# Films with (11-20) faces that contain carbon: computed density of states near the Fermi level, surface energy and work function

The table lists 8 films with (11-20) faces that contain carbon. For each, the density of states near the Fermi level, surface energy and work function come from LDA calculations run in CP2K.

| crystal | crystal structure | film | DOS within 0.2 eV of the Fermi level (states/eV per atom) | surface energy (J/m²) | work function (eV) |
|---|---|---|---|---|---|
| SiGePbC(11-20) | P3m1 | 5.7 Å | 0.457 | 1.13 | 5.0 |
| Si3Ge2C(11-20) | P3m1 | 7.2 Å | 0.203 | 0.89 | 4.7 |
| MoC(11-20) | WC type | 5.8 Å | 0.568 | 4.03 | 4.7 |
| SiGe2C(11-20) | P3m1 | 8.8 Å | 0.097 | 0.84 | 4.6 |
| TiMo3C2N2(11-20) | P-3m1 | 4.3 Å | 0.639 | 3.62 | 4.3 |
| SnC(11-20) | R-3m | 3.5 Å | 0.483 | 0.89 | 4.0 |
| Al2CS(11-20) | R3m | 5.1 Å | 0.240 | 1.08 | 3.7 |
| Ti2CO(11-20) | R-3m | 9.0 Å | 0.339 | 3.13 | 3.4 |

The density of states near the Fermi level ranges from 0.097 states/eV per atom for SiGe2C(11-20) to 0.639 states/eV per atom for TiMo3C2N2(11-20). There is a tendency for the surface energy to be higher in crystals whose density of states near the Fermi level is higher.

Compare SnC(11-20) with Ti2CO(11-20): density of states near the Fermi level 0.483 states/eV per atom against 0.339 states/eV per atom, surface energy 0.89 J/m² against 3.13 J/m². The density of states near the Fermi level of SnC(11-20) is higher, and still its surface energy is lower. The 3 crystals that contain germanium have a mean density of states near the Fermi level of 0.252 states/eV per atom. For the others the mean is 0.454 states/eV per atom.